### Effective electron mass, minimum direct gap, mean nearest-neighbour distance and effective hole mass of crystals of space group Imm2 that contain tellurium

The table below lists the effective electron mass, minimum direct gap, mean nearest-neighbour distance and effective hole mass of 13 crystals of space group Imm2 that contain tellurium, calculated with r2SCAN in the unnamed code.

\begin{tabular}{lrrrr}
\hline
crystal & electron mass (mₑ) & minimum direct gap (eV) & mean nearest-neighbour distance (Å) & hole mass (mₑ) \\
\hline
Zn3TeSeS & 0.143 & 1.610 & 2.4461 & 0.29 \\
Zn4BeTe2Se3 & 0.147 & 1.753 & 2.4666 & 0.31 \\
Zn4CdTeSe4 & 0.113 & 1.209 & 2.5030 & 0.56 \\
Zn4CdTe4Se & 0.108 & 1.525 & 2.5916 & 0.25 \\
Zn5Hg2Te6Se & 0.078 & 0.822 & 2.6227 & 0.37 \\
Cd3TeSeS & 0.103 & 0.957 & 2.6450 & 0.25 \\
MgZn2Te3 & 0.145 & 2.117 & 2.6705 & 0.30 \\
ZnCd2Te3 & 0.096 & 1.280 & 2.7135 & 0.22 \\
Mg2Zn2CdTe5 & 0.149 & 1.932 & 2.7322 & 0.38 \\
ZnCdHgTe3 & 0.057 & 0.647 & 2.7518 & 0.14 \\
ZnCd4Te5 & 0.094 & 1.219 & 2.7634 & 0.21 \\
Cd4HgTe4Se & 0.063 & 0.624 & 2.7680 & 0.19 \\
Cd5Hg2Te6Se & 0.055 & 0.549 & 2.7871 & 0.14 \\
\hline
\end{tabular}

In terms of minimum direct gap, MgZn2Te3 comes out on top with 2.117 eV, and Cd5Hg2Te6Se at the bottom with 0.549 eV. A larger effective electron mass mostly goes together with a larger minimum direct gap in this table. Exceptions exist, such as Zn4CdTeSe4 compared with ZnCd2Te3. The effective electron mass of Zn4CdTeSe4 (0.113 mₑ) is larger than that of ZnCd2Te3 (0.096 mₑ), but its minimum direct gap (1.209 eV) is smaller than 1.280 eV.

These results say nothing about whether all the crystals can be produced. Some of them are purely hypothetical.